Change in volume per atom and distance to the site's neighbours of nitrogen-doped crystals

Below are 14 nitrogen-doped crystals. Their change in volume per atom and distance to the site's neighbours were calculated using SevenNet-0 as implemented in SevenNet.

<table>
<tr><th>crystal</th><th>crystal structure</th><th>defect</th><th>change in volume (%)</th><th>mean distance to neighbours (Å)</th></tr>
<tr><td>CaNi4O8</td><td>R-3m</td><td>N-doped, cell of 26 atoms</td><td>0.81</td><td>1.92</td></tr>
<tr><td>RhO2</td><td>P4_2/mnm</td><td>N-doped, cell of 24 atoms</td><td>0.38</td><td>1.93</td></tr>
<tr><td>ZnIn4CdO8</td><td>F-43m</td><td>N-doped, cell of 28 atoms</td><td>0.39</td><td>2.16</td></tr>
<tr><td>BaZrO3</td><td>I4/mcm</td><td>N-doped, cell of 30 atoms</td><td>0.54</td><td>2.13</td></tr>
<tr><td>SiC</td><td>wurtzite</td><td>N-doped, cell of 48 atoms</td><td>-0.42</td><td>1.90</td></tr>
<tr><td>MnHO2</td><td>P2_1/c</td><td>N-doped, cell of 32 atoms</td><td>-0.83</td><td>1.07</td></tr>
<tr><td>SnSiO4</td><td>Cmmm</td><td>N-doped, +0.8% biaxial strain in the (001) plane, cell of 24 atoms</td><td>0.62</td><td>1.75</td></tr>
<tr><td>ScTlS2</td><td>P6_3/mmc</td><td>N-doped, cell of 32 atoms</td><td>-2.45</td><td>2.10</td></tr>
<tr><td>RuWO4</td><td>Cmmm</td><td>N-doped, −2% biaxial strain in the (010) plane, cell of 24 atoms</td><td>0.25</td><td>1.87</td></tr>
<tr><td>Si</td><td>diamond</td><td>N-doped, cell of 32 atoms</td><td>-3.42</td><td>2.01</td></tr>
<tr><td>NbVIr2O8</td><td>Pmmm</td><td>N-doped, cell of 24 atoms</td><td>-0.05</td><td>1.97</td></tr>
<tr><td>SiO2</td><td>P4_2/mnm</td><td>N-doped, −3.6% biaxial strain in the (001) plane, cell of 24 atoms</td><td>-0.03</td><td>1.80</td></tr>
<tr><td>SiSn5C6</td><td>P31m</td><td>N-doped, cell of 36 atoms</td><td>-0.61</td><td>2.20</td></tr>
<tr><td>GaInO3</td><td>R-3</td><td>N-doped, cell of 40 atoms</td><td>0.71</td><td>2.10</td></tr>
</table>

The largest change in volume per atom belongs to N-doped CaNi4O8 (0.81 %), the smallest change in volume per atom to N-doped Si (-3.42 %). The distance to the site's neighbours and the change in volume per atom do not appear to be related here in any clear way.